Crystals of space group P3m1 that contain rhodium: lattice parameter a and formation energy

Here we look at 7 crystals of space group P3m1 that contain rhodium. For each one, the table gives the lattice parameter a and formation energy, calculated with PBE using Quantum ESPRESSO 7.5.

| crystal | a (Å) | formation energy (eV/atom) |
|---|---|---|
| Al2NiRh | 2.8131 | -0.26 |
| AgRhIr2 | 2.7550 | 0.15 |
| AgRhRu2 | 2.7354 | 0.19 |
| Cu2AgRh | 2.7132 | 0.13 |
| NiRhRu2 | 2.7022 | 0.04 |
| FeNi2Rh | 2.6084 | 0.04 |
| Co2NiRh | 2.5913 | 0.04 |

The lattice parameter a runs from 2.5913 Å for Co2NiRh up to 2.8131 Å for Al2NiRh. For this set of crystals, there is no clear link between the lattice parameter a and the formation energy.